Effective electron mass and minimum direct gap of crystals that contain bromine

The table holds calculated effective electron mass and minimum direct gap of 7 crystals that contain bromine. Method: AM05. Program: VASP 6.6.1. Before these calculations, the structures had been relaxed with PBEsol. No calculation is needed for the mean atomic mass. The formula gives it. Whether all these crystals can be made is not shown by this kind of calculation. Some are known only on paper.

| crystal | structure | mean atomic mass (u) | electron mass (mₑ) | minimum direct gap (eV) |
|---|---|---|---|---|
| Cs2Ge2BrCl5 | Cmmm | 66.8 | 0.11 | 0.500 |
| Cs2Sn2BrCl5 | Cmmm | 76.0 | 0.12 | 0.506 |
| TlPbI2Br | P4/mmm | 149.1 | 0.15 | 1.140 |
| TlPbI2Br | P2_1/m | 149.1 | 0.31 | 1.752 |
| CaH12Br2O6 | P321 | 14.7 | 0.41 | 4.332 |
| Cs2Ba2BrCl5 | Cmmm | 79.8 | 0.46 | 4.669 |
| Cs2Ca2BrCl5 | Cmmm | 60.3 | 0.59 | 5.197 |

The minimum direct gap is largest for Cs2Ca2BrCl5 (5.197 eV) and smallest for Cs2Ge2BrCl5 (0.500 eV). Every crystal holds the same rank in minimum direct gap as in effective electron mass.